### The minimum direct gaps of crystals of space group R3 that contain oxygen

For this report I calculated the minimum direct gaps of 16 crystals of space group R3 that contain oxygen with HSE06@PBE, using GPAW, and the results are collected in the table. All structures were taken from an earlier relaxation with LDA. Unlike the other columns, the mean atomic mass comes from the formula and not from the calculations.

```
crystal	minimum direct gap (eV)	mean atomic mass (u)
SnPbBi2O6	3.356	84
GaIn3O6	3.198	51
Zn4CdSnO6	2.696	49
LiTaNbAgO6	3.979	48
MgZnSn2O6	4.206	42
Ga3InO6	4.175	42
KLiTaNbO6	4.690	42
Na2TaNbO6	4.669	42
MgZn4CdO6	2.686	41
Li2NbBiO6	3.110	41
NaLiTaNbO6	5.225	40
Mg2GeSnO6	5.269	34
MgZnGe2O6	5.278	33
Li2NbSbO6	5.023	32
Al3GaO6	7.101	25
Li7TaO6	6.763	23
```

Of all the crystals in the table, Al3GaO6 has the largest minimum direct gap (7.101 eV) and MgZn4CdO6 the smallest (2.686 eV). The minimum direct gap and the mean atomic mass mostly move in opposite directions: when the minimum direct gap is larger, the mean atomic mass is usually lower. For LiTaNbAgO6 and MgZn4CdO6, the relation is reversed. The minimum direct gap of LiTaNbAgO6 is larger (3.979 eV against 2.686 eV), but its mean atomic mass is higher (48 u against 41 u).